Mean nearest-neighbour distance, elastic constant C33 and maximum zone-centre phonon frequency without LO shift for a set of crystals of space group R-3m that contain lead

So far, 10 crystals of space group R-3m that contain lead have been calculated with SevenNet-0 in SevenNet, and their mean nearest-neighbour distance, elastic constant C33 and maximum zone-centre phonon frequency without LO shift are listed in the table.

| crystal | mean nearest-neighbour distance (Å) | C33 (GPa) | max. phonon at Γ, no LO shift (cm⁻¹) |
|---|---|---|---|
| BaPbS2 | 3.10 | 64.52 | 230 |
| EuPbTe2 | 3.29 | 50.66 | 108 |
| ZnPbSe2 | 2.82 | 98.11 | 157 |
| Pd3GePb2 | 2.74 | 160.91 | 174 |
| Ti3Pb2S2 | 2.59 | 148.34 | 372 |
| InFe2Co4Pb | 2.58 | 250.20 | 207 |
| BaPbBr2F2 | 2.90 | 35.45 | 210 |
| Pb2TeO | 2.87 | 74.09 | 173 |
| RePbF6 | 2.07 | 74.93 | 588 |
| CaPbS2 | 2.91 | 85.32 | 255 |

In general, the elastic constant C33 is lower where the mean nearest-neighbour distance is larger, with some exceptions. Against this trend, Pd3GePb2 has a larger mean nearest-neighbour distance than RePbF6 (2.74 Å and 2.07 Å), but its elastic constant C33 of 160.91 GPa is higher than the 74.93 GPa of RePbF6. BaPbS2 and BaPbBr2F2 also go against the tendency. Although the mean nearest-neighbour distance of BaPbS2 is larger (3.10 Å against 2.90 Å), its elastic constant C33 of 64.52 GPa is higher than the 35.45 GPa found for BaPbBr2F2.